**Results for sheets that contain sulfur: density of states near the Fermi level, work function and layer spacing**

The values in this table come from PBE+D3(BJ) calculations in GPAW and cover the density of states near the Fermi level, work function and layer spacing of 8 sheets that contain sulfur.

| crystal | form | DOS within 0.2 eV of the Fermi level (states/eV per atom) | work function (eV) | layer spacing (Å) |
|---|---|---|---|---|
| TaS2 | parallel, S over a hollow | 0.74 | 5.9 | 5.980 |
| Ta2SiS2 | turned 180°, S over S | 0.35 | 5.1 | 9.204 |
| LiTa2S4 | 2 layers | 0.37 | 5.8 | 12.163 |
| TiMoS4 | 2 layers | 0.55 | 6.2 | 5.846 |
| NbWMo2S8 | 2 layers | 0.33 | 5.9 | 5.896 |
| Cr2SeS2 | parallel, S over a deeper S | 0.67 | 5.0 | 9.464 |
| ScNbSe2S2 | 2 layers | 0.18 | 5.8 | 6.087 |
| Nb2CS2 | 2 layers | 0.28 | 5.6 | 8.464 |

The layer spacing ranges from 5.846 Å for TiMoS4 to 12.163 Å for LiTa2S4. Crystals with a larger work function mostly have a smaller layer spacing. Counter to this tendency, the layer spacing of LiTa2S4 (12.163 Å) is larger than that of Ta2SiS2 (9.204 Å), even though the work function of LiTa2S4 is larger (5.8 eV vs 5.1 eV). Averaged over the 3 crystals that contain tantalum, the layer spacing is 9.116 Å, compared with 7.151 Å for the rest.